Computed net spin moment per atom and volume per atom of selected crystals of space group Cc

This section collects net spin moment per atom and volume per atom for 8 crystals of space group Cc. All values are my own PBE+U results from VASP.

\begin{tabular}{lrr}
\hline
crystal & net moment per atom (μB) & volume per atom (Å³) \\
\hline
Fe4Sb2O9 & 1.07 & 11.8 \\
Na4Eu2GeAs4 & 0.64 & 27.3 \\
K4CoO3 & 0.38 & 21.2 \\
Sr2V2CrO9 & 0.14 & 13.7 \\
Sr2Fe2O5 & 0.00 & 14.0 \\
Li2Co3WO8 & 0.00 & 10.6 \\
CrP3O9 & 0.00 & 14.1 \\
Rb2FeAs2O7 & 0.00 & 20.7 \\
\hline
\end{tabular}

For these crystals, volume per atom and net spin moment per atom appear unrelated.